# Table of volume per atom and density for crystals that contain molybdenum

The following 13 crystals that contain molybdenum are shown with volume per atom and density. The calculations used SevenNet-l3i5 and were run in SevenNet 0.13.0. The mean atomic mass is not a calculated result. It follows from the formula.

| crystal | volume per atom (Å³) | mean atomic mass (u) | density (g/cm³) |
|---|---|---|---|
| WMo3N2 (Cm) | 12.215 | 83.28 | 11.32 |
| AlCo2Mo (Heusler) | 12.722 | 60.20 | 7.86 |
| TaWMo2P4 (P-6m2) | 18.212 | 85.07 | 7.76 |
| Mo3AsP2 (R32) | 15.235 | 70.79 | 7.72 |
| Co3Pt3Mo2 (P-4m2) | 13.771 | 119.24 | 14.38 |
| Cr2MoN3 (P-62m) | 8.905 | 40.33 | 7.52 |
| TiMoGe2 (P-6m2) | 16.256 | 72.27 | 7.38 |
| MoTeO6 (P4cc) | 13.658 | 39.94 | 4.86 |
| HfCo2MoSi2 (Pmn2_1) | 13.456 | 74.75 | 9.22 |
| TaMo (CsCl type) | 16.925 | 138.45 | 13.58 |
| CrMoB4 (P6/mmm) | 8.210 | 31.86 | 6.44 |
| NbWMo (I4mm) | 16.649 | 124.23 | 12.39 |
| TiMoSi4 (Amm2) | 14.248 | 42.69 | 4.98 |

The volume per atom ranges from 8.210 Å³ for CrMoB4 to 18.212 Å³ for TaWMo2P4. Most pairs of crystals follow one pattern. The one with the larger volume per atom also has the higher mean atomic mass. An exception is TiMoSi4. It has a larger volume per atom than WMo3N2 (14.248 Å³ and 12.215 Å³), yet a lower mean atomic mass (42.69 u and 83.28 u).